Using the unnamed code, I obtained the elastic constant C44 and product of resistivity and mean free path of 12 crystals that contain vanadium at the r2SCAN level. These calculated values are listed in the table.

| crystal | structure | C44 (GPa) | resistivity × mean free path (×10⁻¹⁶ Ω m²) |
|---|---|---|---|
| VN | WC type | 285 | 65.9 |
| TaVC | P3m1 | 96 | 23.0 |
| ZrVC2 | P-6m2 | 137 | 18.0 |
| ZrVWC2 | R3m | 128 | 15.8 |
| HfVWC2 | R3m | 145 | 15.7 |
| TiVMoC2 | R3m | 115 | 13.9 |
| VWC | I-4m2 | 115 | 10.8 |
| TaVN | P3m1 | 107 | 9.7 |
| Ti2VCN2 | I4/mmm | 180 | 8.4 |
| VWC2 | P-3m1 | 253 | 8.0 |
| TaVMoC2 | R3m | 141 | 7.9 |
| TaVW2 | P4/mmm | 57 | 6.0 |

- The product of resistivity and mean free path and the elastic constant C44 show no consistent relation across these crystals.
- In this set, the product of resistivity and mean free path is largest for VN and smallest for TaVW2, at 65.9 ×10⁻¹⁶ Ω m² and 6.0 ×10⁻¹⁶ Ω m² respectively.
- A similar product of resistivity and mean free path does not imply a similar elastic constant C44 here. The product of resistivity and mean free path of VWC2 is 8.0 ×10⁻¹⁶ Ω m² and that of TaVMoC2 is 7.9 ×10⁻¹⁶ Ω m², but their elastic constants C44 are 253 GPa and 141 GPa.